**Computed maximum zone-centre phonon frequency without LO shift and Fermi velocity of crystals that contain phosphorus**

The table lists 10 crystals that contain phosphorus. For each, it gives the maximum zone-centre phonon frequency without LO shift and Fermi velocity. The values were calculated with PBE in the unnamed code.

| crystal | max. phonon at Γ, no LO shift (cm⁻¹) | mean Fermi velocity (×10⁵ m/s) |
|---|---|---|
| CuSnPF (P4/mmm) | 365.7 | 11.506 |
| MoP (WC type) | 398.6 | 5.998 |
| NiP (NiAs type) | 315.7 | 5.551 |
| CoCuSbP (P3m1) | 288.0 | 4.957 |
| CoSnPF (P4/mmm) | 353.4 | 3.859 |
| BSbP2 (P3m1) | 623.1 | 3.703 |
| TaNbAsP (Imm2) | 371.4 | 3.266 |
| GaInSbP (P3m1) | 294.2 | 3.221 |
| Nb2AsP (Imm2) | 366.4 | 3.071 |
| NiSnPF (P4/mmm) | 353.0 | 2.305 |

No clear pattern connected maximum zone-centre phonon frequency without LO shift with Fermi velocity among these crystals. By maximum zone-centre phonon frequency without LO shift, CuSnPF and TaNbAsP were almost twins, with 365.7 cm⁻¹ and 371.4 cm⁻¹. By Fermi velocity they were not, with 11.506 ×10⁵ m/s and 3.266 ×10⁵ m/s.